Collected here are the Debye temperature, elastic constant C12 and density of 12 crystals of the Cu3Au type, as obtained from rev-vdW-DF2 calculations in CP2K 2026.2.

| crystal | elastic Debye temperature (K) | C12 (GPa) | density (g/cm³) |
|---|---|---|---|
| GaIr3 | 297.7 | 253.53 | 18.60 |
| Cu3Pt | 304.0 | 151.52 | 12.37 |
| LuPd3 | 302.2 | 121.27 | 12.32 |
| Pd3Sn | 295.3 | 120.86 | 10.94 |
| YPd3 | 316.6 | 108.99 | 9.80 |
| Al3Rh | 392.7 | 102.92 | 5.26 |
| LaPd3 | 275.3 | 88.92 | 10.09 |
| LuGa3 | 264.1 | 44.65 | 8.70 |
| LuIn3 | 190.3 | 42.88 | 8.98 |
| LaPb3 | 143.0 | 38.75 | 10.07 |
| LuAl3 | 415.0 | 38.03 | 5.85 |
| LaIn3 | 217.1 | 35.07 | 7.34 |

On the whole, a higher elastic constant C12 goes with a higher density in this table. An exception to the tendency is found in Al3Rh and LaPb3, where the elastic constant C12 is higher for Al3Rh (102.92 GPa versus 38.75 GPa) while the density of Al3Rh is lower (5.26 g/cm³ versus 10.07 g/cm³). Likewise, YPd3 has a higher elastic constant C12 than LaPd3 (108.99 GPa versus 88.92 GPa), while its density is lower, with 9.80 g/cm³ for YPd3 against 10.09 g/cm³ for LaPd3. Replacing one element by the next one down its group, as in LuAl3 5.85 g/cm³, LuGa3 8.70 g/cm³, LuIn3 8.98 g/cm³, raises the density at each step.